# Calculated values of mean nearest-neighbour distance and surface energy across films with (110) faces

Using MACE 0.3.16 at the MACE-MPA-0 level, we calculated the mean nearest-neighbour distance and surface energy of 14 films with (110) faces. The results are tabulated below.

```
crystal          crystal structure    film  mean nearest-neighbour distance (Å)  surface energy (J/m²)
Li2BrCl(110)                P4/mmm  16.0 Å                                2.576                    0.1
HfTa2Mo2C5(110)               C2/m   8.9 Å                                2.103                    2.7
TiNiSi(110)           half-Heusler   3.9 Å                                2.263                    2.0
LiGa2Pd(110)               Heusler   8.8 Å                                2.620                    0.7
Fe3CoB2(110)                  Fmm2   3.6 Å                                2.009                    2.7
SnO2(110)                   rutile   6.8 Å                                2.032                    0.9
Al2CoRu(110)               Heusler   8.3 Å                                2.506                    2.2
CoNi(110)                   P4/mmm   6.9 Å                                2.401                    2.4
AlFe2W(110)                Heusler   8.3 Å                                2.475                    2.3
CrB(110)                  I4_1/amd   5.1 Å                                1.938                    3.0
ZnO(110)                 rock salt  13.8 Å                                2.113                    1.4
ZnCu(110)                CsCl type  12.5 Å                                2.566                    1.0
CrCo2Si(110)               Heusler   5.9 Å                                2.391                    2.0
LaHg(110)                CsCl type   5.5 Å                                3.324                    0.7
```

- Sorting the table by mean nearest-neighbour distance shows the surface energy generally decreasing, with some exceptions.
- The tendency does not hold for AlFe2W(110) and SnO2(110). The mean nearest-neighbour distance is 2.475 Å for AlFe2W(110) and 2.032 Å for SnO2(110), while the surface energy is 2.3 J/m² and 0.9 J/m² respectively, so the surface energy of AlFe2W(110) is higher.
- A second departure from the trend is found for Al2CoRu(110) and ZnO(110). Although the mean nearest-neighbour distance of Al2CoRu(110) is larger (2.506 Å compared with 2.113 Å), its surface energy is higher, at 2.2 J/m² against 1.4 J/m² for ZnO(110).